We calculated the work function and density of states near the Fermi level of 12 films that contain tungsten with RPBE in SIESTA. The table collects the results. The structures had been relaxed with PBEsol before these calculations.

| crystal | crystal structure | film | work function (eV) | DOS within 0.2 eV of the Fermi level (states/eV per atom) |
|---|---|---|---|---|
| W3Mo2(010) | Fmmm | 6.7 Å | 4.41 | 0.9 |
| W3Si4As2(001) | – | 12 Å, As at the surface | 4.68 | 0.7 |
| WMoSi3Ge(010) | Amm2 | 6.8 Å | 4.03 | 0.6 |
| WGe2(110) | I4/mmm | 9.4 Å | 4.07 | 0.6 |
| W3Si4Ge2(001) | – | 12 Å, Ge at the surface | 4.23 | 0.6 |
| RuWO4(100) | Cmmm | 13.5 Å | 5.46 | 0.6 |
| CoW2B2(100) | Immm | 6.3 Å | 4.35 | 0.6 |
| W2C(010) | Pbcn | 9.1 Å | 3.85 | 0.5 |
| WSi2(001) | – | 12 Å, Si at the surface | 4.34 | 0.5 |
| W2MoSi6(100) | C2/m | 11.7 Å | 4.33 | 0.4 |
| WMoSi4(100) | C2/m | 15.6 Å | 4.35 | 0.3 |
| WSnO4(100) | Cmmm | 6.8 Å | 4.79 | 0.2 |

The data show no clear connection between the work function and the density of states near the Fermi level. The mean work function is 4.11 eV for the 3 crystals that contain germanium and 4.51 eV for the others. W3Mo2(010) and CoW2B2(100) have nearly the same work function (4.41 eV and 4.35 eV) but clearly different values of density of states near the Fermi level (0.9 states/eV per atom and 0.6 states/eV per atom).